The following table holds 10 films that contain strontium. For each of them the minimum direct gap, electron affinity and ionisation energy were calculated with r2SCAN, and the program used was VASP. The crystal structures used here had been relaxed beforehand with PBEsol.

| crystal | crystal structure | film | minimum direct gap (eV) | electron affinity (eV) | ionisation energy (eV) |
|---|---|---|---|---|---|
| SrAl2Si2(11-20) | P-3m1 | 10.4 Å | 0.61 | 3.43 | 3.69 |
| SrCd2SbAs(11-20) | – | 9 Å, As at the surface | 0.86 | 3.03 | 3.88 |
| Sr2Zn2BiAsF2(100) | – | 8 Å, Bi at the surface | 0.33 | 2.53 | 2.86 |
| SrZnAsF(100) | – | 8 Å, As at the surface | 1.47 | 2.30 | 3.77 |
| Sr2Zn2AsPF2(100) | – | 8 Å, P at the surface | 1.55 | 2.20 | 3.75 |
| SrS(001) | rock salt | 14.9 Å | 2.84 | 1.91 | 4.75 |
| SrZnNF(100) | P4/nmm | 3.7 Å | 1.17 | 1.87 | 3.05 |
| BaSrCl4(101) | P4/mmm | 16.3 Å | 5.73 | 1.71 | 7.44 |
| Cs5Sr2Sb3(100) | I4/mmm | 11.7 Å | 0.54 | 1.61 | 1.99 |
| SrO(110) | rock salt | 9.1 Å | 2.06 | 1.08 | 3.13 |

Crystals with a larger minimum direct gap mostly have a higher ionisation energy as well. One exception: SrO(110) has a larger minimum direct gap than SrCd2SbAs(11-20) (2.06 eV against 0.86 eV), while its ionisation energy is lower (3.13 eV against 3.88 eV).

SrZnNF(100) and SrAl2Si2(11-20) also go against the tendency. Although SrZnNF(100) has the larger minimum direct gap (1.17 eV compared with 0.61 eV), its ionisation energy (3.05 eV) is lower than that of SrAl2Si2(11-20) (3.69 eV). The minimum direct gap ranges from 0.33 eV for Sr2Zn2BiAsF2(100) up to 5.73 eV for BaSrCl4(101).